**Calculated density, mean nearest-neighbour distance and formation energy of crystals that contain niobium**

For 13 crystals that contain niobium, the density, mean nearest-neighbour distance and formation energy listed here come from calculations with r2SCAN, carried out in the unnamed plane-wave code. Unlike the other columns, the mean atomic mass needs no calculation of this kind, since it comes straight from the formula.

```
crystal              mean atomic mass (u)  density (g/cm³)  mean nearest-neighbour distance (Å)  formation energy (eV/atom)
Nb2CuRu (Cmmm)                      87.61             9.48                                 2.75                       -0.08
NbSi3C4 (P3m1)                      28.15             4.12                                 1.92                       -0.11
Nb2Ni (I4/mcm)                      81.50             8.69                                 2.56                       -0.17
NbAlRhMo (P4mm)                     79.69             8.58                                 2.68                       -0.40
ErNbInC (P6_3mc)                    96.75             8.83                                 2.47                       -0.66
Nb2NiSi2 (Immm)                     60.14             7.07                                 2.42                       -0.77
NbVS4 (Pmma)                        45.35             2.75                                 2.26                       -0.81
Nb3MoN4 (Pmm2)                      53.84             8.52                                 2.19                       -1.05
HfNbV2N4 (P4/mmm)                   53.66             8.60                                 2.16                       -1.37
ZrNbN2 (P-6m2)                      53.04             7.80                                 2.23                       -1.57
Hf2TiNbN4 (I-4m2)                   69.22            10.52                                 2.20                       -1.70
Ti4NbN5 (R-3m)                      35.44             6.05                                 2.12                       -1.79
Cs2NbW2SbO12 (C2/m)                 57.79             6.22                                 2.06                       -2.37
```

In most cases, the crystals with the higher mean atomic mass are also the ones with the larger mean nearest-neighbour distance. The comparison between Cs2NbW2SbO12 and NbVS4 breaks the pattern. The mean atomic mass is 57.79 u for Cs2NbW2SbO12 and 45.35 u for NbVS4, but the mean nearest-neighbour distance of Cs2NbW2SbO12, 2.06 Å, is smaller than the 2.26 Å found for NbVS4. At one end of the range stands Nb2CuRu, whose mean nearest-neighbour distance of 2.75 Å is the largest here. At the other end is NbSi3C4, with 1.92 Å.